Crystals of space group P2_1: formation energy and Debye temperature

SevenNet-l3i5 calculations performed in SevenNet provide the formation energy and Debye temperature of the 10 crystals of space group P2_1 collected here.

| crystal | formation energy (eV/atom) | elastic Debye temperature (K) |
|---|---|---|
| ScNbO4 | -2.97 | 610.70 |
| LuNbO4 | -3.05 | 462.47 |
| NiRuSi2 | -0.59 | 425.30 |
| CoNiSiGe | -0.38 | 367.65 |
| CoIrSi2 | -0.58 | 333.44 |
| SiGeP2O | -0.59 | 316.66 |
| GaCo2As | -0.26 | 315.19 |
| CoIrSiGe | -0.42 | 289.05 |
| Ga2FeCo | -0.17 | 261.45 |
| CoPdGe2 | -0.26 | 220.12 |

Ga2FeCo and LuNbO4 mark the two ends of the formation energy range, at -0.17 eV/atom and -3.05 eV/atom respectively. Debye temperature and formation energy are negatively correlated in this set: crystals whose Debye temperature is higher mostly have a lower formation energy. One exception concerns CoNiSiGe and SiGeP2O. The Debye temperature is higher for CoNiSiGe (367.65 K) than for SiGeP2O (316.66 K), whereas the formation energy is higher for CoNiSiGe (-0.38 eV/atom) than for SiGeP2O (-0.59 eV/atom). Among the entries, 3 crystals contain oxygen. Their mean formation energy is -2.20 eV/atom, against -0.38 eV/atom for the rest of the table.